This table contains the mean nearest-neighbour distance and surface energy of 8 films with (11-20) faces that contain copper. All values were obtained from calculations with MACE-MPA-0 in MACE.

```
crystal         crystal structure   film  mean nearest-neighbour distance (Å)  surface energy (J/m²)
CoNiCu(11-20)                P3m1  6.2 Å                               2.4078                  2.166
SrCuSb(11-20)            P6_3/mmc  8.9 Å                               2.7786                  0.779
TiCu(11-20)               WC type  5.3 Å                               2.5736                  1.447
Al2CuAg(11-20)                R3m  8.6 Å                               2.5919                  0.947
CaCuSb(11-20)            P6_3/mmc  8.8 Å                               2.7222                  0.841
CoCu2(11-20)            CdI2 type  3.7 Å                               2.4096                  1.861
TaCu(11-20)                  R-3m  9.8 Å                               2.6547                  1.832
InNiCu(11-20)                P3m1  8.4 Å                               2.5956                  1.087
```

The mean nearest-neighbour distance ranges from 2.4078 Å for CoNiCu(11-20) to 2.7786 Å for SrCuSb(11-20). The mean nearest-neighbour distance and the surface energy tend to move in opposite directions: crystals with a larger mean nearest-neighbour distance mostly show a lower surface energy. Compared with Al2CuAg(11-20), TaCu(11-20) has the larger mean nearest-neighbour distance (2.6547 Å against 2.5919 Å) and nevertheless the higher surface energy (1.832 J/m² against 0.947 J/m²), contrary to the tendency.